Calculations with PBEsol in Quantum ESPRESSO 7.5 were carried out for 17 films that contain lithium, and the resulting surface energy, electron affinity, ionisation energy and minimum direct gap are tabulated below.

```
crystal,crystal structure,film,surface energy (J/m²),electron affinity (eV),ionisation energy (eV),minimum direct gap (eV)
Li2SnN2(10-11),P-3m1,7.5 Å,1.263,2.131,2.99,0.88
BaLi4P2(110),I4_1/amd,6.6 Å,0.652,2.179,3.26,1.08
Li2CdSiO4(100),C2/m,4.8 Å,0.638,1.088,3.29,2.20
NaLiH4N2(010),Fdd2,8.4 Å,0.213,1.701,4.04,2.34
Na3LiS4(11-20),P-6m2,10.8 Å,0.364,3.119,4.20,1.12
LiAuTe4(010),P2/c,13.1 Å,0.294,3.737,4.22,0.78
Li2O(311),antifluorite,13.8 Å,1.550,1.480,4.23,2.96
LiAgTe(110),half-Heusler,6.9 Å,0.303,3.643,4.34,1.39
Li5AlO4(010),Pmmn,12.8 Å,1.029,1.610,4.94,3.35
LiScS2(11-20),P-6m2,17.4 Å,0.430,3.835,5.03,1.22
LiScO2(001),P4_12_12,6.6 Å,1.262,1.639,5.04,3.42
LiAg2Br3(100),Cmmm,8.4 Å,0.178,4.174,5.06,1.76
Li5BrCl4(010),Immm,7.7 Å,0.168,1.312,6.14,4.83
LiHC2O2(010),P-1,9.4 Å,0.289,3.321,6.27,3.00
LiAlO2(001),P4_12_12,14.1 Å,1.692,2.454,6.35,3.89
LiAg2BrCl2(11-20),P3m1,5.8 Å,0.111,4.307,6.38,2.12
LiF(110),rock salt,4.3 Å,0.894,1.113,6.86,5.77
```

The largest minimum direct gap in the table is found for LiF(110) (5.77 eV), the smallest for LiAuTe4(010) (0.78 eV). Where the ionisation energy is higher, the minimum direct gap is usually larger too. LiScS2(11-20) does not follow this tendency. Compared with NaLiH4N2(010), it has the higher ionisation energy (5.03 eV against 4.04 eV), but the smaller minimum direct gap (1.22 eV against 2.34 eV). Despite almost equal values of ionisation energy, 4.94 eV for Li5AlO4(010) and 5.03 eV for LiScS2(11-20), the minimum direct gap is 3.35 eV for the one and 1.22 eV for the other.